## Calculated volume per atom and density for crystals that contain nickel

The table below lists the volume per atom and density of 9 crystals that contain nickel, calculated with revPBE in SIESTA 5.4.2. We did not compute the mean atomic mass. It was obtained from the chemical formula.

| crystal | structure | mean atomic mass (u) | volume per atom (Å³) | density (g/cm³) |
|---|---|---|---|---|
| Ni2AuSb | Heusler | 109.03 | 15.212 | 11.90 |
| LuNi2 | cubic Laves | 97.45 | 14.935 | 10.84 |
| YNi2 | cubic Laves | 68.76 | 15.491 | 7.37 |
| NiPtRuSi6 | Imm2 | 58.15 | 15.188 | 6.36 |
| V6FeNi | Pm-3 | 52.52 | 12.902 | 6.76 |
| Ni4N | Pm-3m | 49.76 | 10.626 | 7.78 |
| NiS | rock salt | 45.38 | 13.417 | 5.62 |
| MgNi3C | Pm-3m | 42.48 | 11.399 | 6.19 |
| CoNiSi4 | P4/mmm | 38.33 | 13.219 | 4.81 |

As a tendency, a larger volume per atom went with a higher mean atomic mass in this table. CoNiSi4 and Ni4N went against the tendency. The volume per atom was larger for CoNiSi4 (13.219 Å³) than for Ni4N (10.626 Å³), while the mean atomic mass of CoNiSi4 (38.33 u) was lower than that of Ni4N (49.76 u). The trend also failed for NiS and V6FeNi. Although NiS had a larger volume per atom than V6FeNi (13.417 Å³ vs. 12.902 Å³), the mean atomic mass of NiS (45.38 u) was lower than that of V6FeNi (52.52 u).